Formation energy, band gap and volume per atom of crystals that contain barium

Here we list 8 crystals that contain barium together with their formation energy, band gap and volume per atom. The values are results of r2SCAN+rVV10 calculations that we run in VASP.

| crystal | structure | formation energy (eV/atom) | band gap (eV) | volume per atom (Å³) |
|---|---|---|---|---|
| BaMgIn3 | I-4m2 | −0.503 | 0.000 | 28.999 |
| BaPbAsCl | Pmm2 | −1.257 | 0.000 | 32.449 |
| BaSnBr2O2 | P4mm | −1.840 | 0.000 | 21.860 |
| BaSc2B2O7 | R32 | −3.208 | 4.464 | 17.654 |
| Ba2TiTaO6 | Fm-3m | −3.442 | 0.000 | 13.219 |
| Ba2HfTaO6 | Fm-3m | −3.522 | 0.000 | 13.971 |
| BaTiO3 | P4mm | −3.534 | 2.232 | 12.780 |
| BaSrTi2O6 | P4mm | −3.551 | 2.246 | 12.313 |

As a rule, where the formation energy is higher, the volume per atom is larger too. Compare BaMgIn3 with BaPbAsCl: BaMgIn3 has the higher formation energy, −0.503 eV/atom against −1.257 eV/atom, while its volume per atom of 28.999 Å³ is smaller than the 32.449 Å³ of BaPbAsCl. For the 3 crystals that contain titanium, the mean formation energy is −3.509 eV/atom. For all others it is −2.066 eV/atom. For formation energy, the values run between −3.551 eV/atom for BaSrTi2O6 and −0.503 eV/atom for BaMgIn3.